We ran r2SCAN calculations in GPAW for 12 point defects in crystals that contain nitrogen. The table shows the resulting distance to the site's neighbours and change in volume per atom.

```
crystal     crystal structure                                           defect  mean distance to neighbours (Å)  change in volume (%)
Ga4P3N                     Cm                                          16.7% C                           2.0295                 -6.35
TiNb2Mo2N5               P3m1                                            25% V                           2.1178                 -1.37
InN               zinc blende                       Cd-doped, cell of 32 atoms                           2.2410                  0.27
TaNbVN3                  P3m1                       Hf-doped, cell of 24 atoms                           2.2439                  0.85
Si2GeN4                spinel                        O-doped, cell of 28 atoms                           1.9317                  1.64
HfTi3N4                  Cmmm  16.7% Zr, +1% biaxial strain in the (001) plane                           2.1920                  1.82
TaMoN2                   P3m1                                            25% C                           2.2188                  1.85
ZrTi5N6                 P-3m1                                          16.7% B                           2.2635                  3.42
TiMoN2                  P-6m2                                           25% Sn                           2.0743                  3.62
Ti6C5N                  P-3m1                                         16.7% Hf                           2.2633                  4.07
YGa3N4                   P3m1                                           25% Ge                           2.9125                 12.52
Ta2Nb3N5                   C2                                           20% As                           2.4355                 13.25
```

YGa3N4 with 25% Ge has the largest distance to the site's neighbours here (2.9125 Å). O-doped Si2GeN4 has the smallest (1.9317 Å). Crystals with a larger distance to the site's neighbours mostly have a larger change in volume per atom as well. Hf-doped TaNbVN3 breaks the pattern when set beside TiMoN2 with 25% Sn. Its distance to the site's neighbours is larger (2.2439 Å against 2.0743 Å). Its change in volume per atom, however, is smaller (0.85 % against 3.62 %).